The table lists band gaps for 8 crystals of space group C2/m, calculated with RPBE in GPAW. Prior to these calculations, all structures were relaxed with PBE+D3(BJ). Mean atomic mass is listed for reference. It is determined by the formula and not by the calculations.

| crystal | mean atomic mass (u) | band gap (eV) |
|---|---|---|
| CdHgI4 | 136.77 | 1.3 |
| Zr2Hf3S10 | 69.23 | 0.7 |
| YCI | 75.94 | 0.0 |
| CdHgBr4 | 105.44 | 2.0 |
| CdHgCl4 | 75.80 | 2.5 |
| Zr2TiTaSe8 | 86.92 | 0.0 |
| HfSeS | 96.51 | 0.5 |
| WTeS | 114.50 | 0.7 |

For CdHgCl4 2.5 eV, CdHgBr4 2.0 eV, CdHgI4 1.3 eV, which differ only in one element taken from successive periods of the same group, each step down the group lowers the band gap. Mean atomic mass and band gap do not follow each other in any evident way here.

The mean atomic mass is almost equal for YCI (75.94 u) and CdHgCl4 (75.80 u). The band gap, however, differs clearly: 0.0 eV against 2.5 eV. Splitting the table into the 3 crystals that contain cadmium and the remainder gives mean band gaps of 1.9 eV and 0.4 eV, respectively.